## Comparing net spin moments per atom in crystals that contain manganese

The table below collects the net spin moments per atom for 13 crystals that contain manganese, computed with PBE in VASP. Mean atomic mass is different: there is no calculation behind it, just the chemical formula.

<table>
<tr><th>crystal</th><th>mean atomic mass (u)</th><th>net moment per atom (μB)</th></tr>
<tr><td>MnCr4B2As (I4/mcm)</td><td>44.93</td><td>0.00</td></tr>
<tr><td>Ti2MnTc3 (Cmcm)</td><td>73.61</td><td>0.00</td></tr>
<tr><td>TaMnSb (Pnma)</td><td>119.22</td><td>0.00</td></tr>
<tr><td>YMn4Cr4Fe4 (I4/mmm)</td><td>56.92</td><td>0.32</td></tr>
<tr><td>La2Mn2RhSi5 (Ibam)</td><td>63.10</td><td>0.41</td></tr>
<tr><td>Lu3Mn2CoSn6 (Cmmm)</td><td>117.16</td><td>0.48</td></tr>
<tr><td>LaMnNi4Sn (P6_3/mmc)</td><td>78.19</td><td>0.53</td></tr>
<tr><td>Y2MnFeO6 (P4/mmm)</td><td>38.46</td><td>0.60</td></tr>
<tr><td>MnBiO3 (P4mm)</td><td>62.38</td><td>0.79</td></tr>
<tr><td>LiMnS2 (R-3m)</td><td>31.50</td><td>1.00</td></tr>
<tr><td>Mn2Ni3Pt3 (P6_3/mmc)</td><td>108.90</td><td>1.20</td></tr>
<tr><td>MnFeNi5Pt (Amm2)</td><td>74.92</td><td>1.24</td></tr>
<tr><td>Mn8Fe5Ni3 (P4/mmm)</td><td>55.93</td><td>1.86</td></tr>
</table>

Similar mean atomic mass doesn't mean similar net spin moment per atom, as Ti2MnTc3 (73.61 u) and MnFeNi5Pt (74.92 u) show with a net spin moment per atom of 0.00 μB and 1.24 μB respectively. There is no obvious connection in this table between the mean atomic mass of a crystal and its net spin moment per atom. If we take just the 4 crystals that contain nickel, their net spin moment per atom averages 1.21 μB, against 0.40 μB for the other crystals.